**A table of mean nearest-neighbour distance and density for crystals that contain nickel**

The 10 crystals that contain nickel in the table were treated with PBE in the unnamed plane-wave code, and their mean nearest-neighbour distance and density are given as calculated. The column of mean atomic mass is fixed by the composition and does not depend on the calculations.

```
crystal          structure  mean atomic mass (u)  mean nearest-neighbour distance (Å)  density (g/cm³)
Ni2SiGe             P2_1/m                  54.5                                2.316            6.974
Co2Ni2SiGe3             Pm                  60.2                                2.326            7.615
TaCo4Ni3Si4             Pm                  58.8                                2.339            8.373
Ni7PdSi4Ge4             Pm                  57.5                                2.341            7.154
Fe4CoNi               Amm2                  56.8                                2.455            8.131
Fe2Co2Ni2PdPt          R3m                  81.1                                2.525           10.680
Ni3Sn2                Pnma                  82.7                                2.549            8.936
NiCu11               P-6m2                  63.1                                2.552            8.841
Al12Ni2Rh6Ir3Ru       Fmm2                  72.3                                2.563            8.989
CoNiAuSn              Pmmm                 108.3                                2.691           12.165
```

Ordered by mean atomic mass, the crystals fall roughly into the same order of density. Compared with TaCo4Ni3Si4, Co2Ni2SiGe3 has a higher mean atomic mass (60.2 u against 58.8 u) but a lower density (7.615 g/cm³ against 8.373 g/cm³), contrary to the trend.

Co2Ni2SiGe3 has the heavier atoms, yet its density is below that of TaCo4Ni3Si4. The cause is the volume per atom, 13.1 Å³ against 11.7 Å³, which enters the density as the denominator under the mean atomic mass. The lowest density, 6.974 g/cm³, belongs to Ni2SiGe, and the highest, 12.165 g/cm³, to CoNiAuSn.